Data for crystals that contain arsenic: minimum optical phonon frequency and elastic constant C33

This table contains calculated minimum optical phonon frequency and elastic constant C33 for 8 crystals that contain arsenic. Method: SevenNet-0. Code: SevenNet 0.13.0.

| crystal | structure | min. optical phonon at Γ (cm⁻¹) | C33 (GPa) |
|---|---|---|---|
| EuFe2AsP | I4mm | 76 | 60.30 |
| CaAlAsO | P6_3mc | 62 | 96.34 |
| Al2GaBAs4 | P3m1 | 51 | 149.27 |
| LaMnAs | P4/nmm | 49 | 86.58 |
| Ca4As2S | P3m1 | 42 | 41.79 |
| Cd2AsCl | P3m1 | 37 | 26.17 |
| YMnAs2 | P4/nmm | 13 | 141.69 |
| Zn6As3P | R-3m | -57 | 96.60 |

Sorting by minimum optical phonon frequency does not bring the values of elastic constant C33 into any recognizable order. The elastic constant C33 is highest for Al2GaBAs4 and lowest for Cd2AsCl, at 149.27 GPa and 26.17 GPa respectively.

In the table of phonon frequencies, negative values denote imaginary frequencies. An imaginary frequency indicates that the structure is not stable in this form.